## Calculated bulk modulus, lattice parameter a, density and Poisson's ratio of crystals of the Cu3Au type that contain silver

Here are the calculated bulk modulus, lattice parameter a, density and Poisson's ratio of 7 crystals of the Cu3Au type that contain silver. Method: r2SCAN, run in VASP 6.6.1.

<table>
<tr><th>crystal</th><th>bulk modulus (GPa)</th><th>a (Å)</th><th>density (g/cm³)</th><th>Poisson's ratio</th></tr>
<tr><td>InAg3</td><td>92.95</td><td>4.191</td><td>9.89</td><td>0.382</td></tr>
<tr><td>MnAg3</td><td>100.32</td><td>4.091</td><td>9.18</td><td>0.352</td></tr>
<tr><td>Ag3Pt</td><td>137.02</td><td>4.055</td><td>12.92</td><td>0.371</td></tr>
<tr><td>CuAg3</td><td>115.46</td><td>3.995</td><td>10.08</td><td>0.342</td></tr>
<tr><td>AgPt3</td><td>222.60</td><td>3.972</td><td>18.37</td><td>0.362</td></tr>
<tr><td>NiAg3</td><td>123.74</td><td>3.960</td><td>10.22</td><td>0.382</td></tr>
<tr><td>Cu3Ag</td><td>145.43</td><td>3.730</td><td>9.55</td><td>0.346</td></tr>
</table>

In most cases, the crystal with the higher bulk modulus has the smaller lattice parameter a. The trend fails for Ag3Pt and CuAg3. Ag3Pt has the higher bulk modulus of the two, 137.02 GPa against 115.46 GPa. Still, its lattice parameter a is larger, at 4.055 Å against 3.995 Å. Across the table, the bulk modulus ranges from 92.95 GPa for InAg3 to 222.60 GPa for AgPt3.